# A table of films that contain germanium with their work function and density of states near the Fermi level

Here we collect 9 films that contain germanium together with their work function and density of states near the Fermi level. Every value was calculated with r2SCAN, using VASP. The atomic positions and cell shapes come from an earlier relaxation with PBEsol.

| crystal | crystal structure | film | work function (eV) | DOS within 0.2 eV of the Fermi level (states/eV per atom) |
|---|---|---|---|---|
| YTiGe(100) | P4/nmm | 10.0 Å | 3.7 | 1.15 |
| NiRuGe2(110) | P4/mmm | 4.3 Å | 4.8 | 0.59 |
| WSiGe(001) | Cmcm | 9.2 Å | 4.4 | 0.56 |
| Hf2Si3Ge(100) | C2 | 6.6 Å | 4.1 | 0.47 |
| PdPtGe2(010) | Pmc2_1 | 18.5 Å | 4.7 | 0.42 |
| Cu2GeSe2S(100) | Imm2 | 11.7 Å | 5.3 | 0.40 |
| W3Si4Ge2(101) | – | 9 Å, Ge at the surface | 5.0 | 0.40 |
| Si4GeC(010) | Imm2 | 5.5 Å | 4.9 | 0.31 |
| Ge3C(11-20) | P-6m2 | 3.6 Å | 4.8 | 0.28 |

In most of the table, the density of states near the Fermi level falls as the work function rises, so that a larger work function tends to come with a lower density of states near the Fermi level. Cu2GeSe2S(100) and Ge3C(11-20) go against the tendency. Although the work function of Cu2GeSe2S(100) is larger (5.3 eV versus 4.8 eV), its density of states near the Fermi level is higher than that of Ge3C(11-20) (0.40 states/eV per atom versus 0.28 states/eV per atom).